Below are the Poisson's ratio and elastic constant C12 of 9 crystals that contain tellurium. All values come from calculations with PET-MAD-S 1.6 in UPET.

| crystal | Poisson's ratio | C12 (GPa) |
|---|---|---|
| NaIn3Sb2Te2 (P-4m2) | 0.41 | 13.27 |
| GeTe (R3m) | 0.19 | 14.94 |
| Ge2SnTe2Se (P3m1) | 0.21 | 16.19 |
| Li2AlInTe4 (I-4) | 0.29 | 19.04 |
| MgCd4Te5 (R3m) | 0.38 | 30.09 |
| Cd4HgTe5 (P3m1) | 0.34 | 31.27 |
| BeTe (wurtzite) | 0.23 | 32.72 |
| GeSnTeSe (P4/mmm) | 0.25 | 48.37 |
| CuTe (zinc blende) | 0.39 | 57.27 |

The Poisson's ratio does not rise or fall with the elastic constant C12 in any consistent manner here. The 3 crystals that contain germanium have a mean Poisson's ratio of 0.22. For the others, the mean is 0.34.

Whether every crystal here can be made is not something these calculations answer, and some exist only on paper.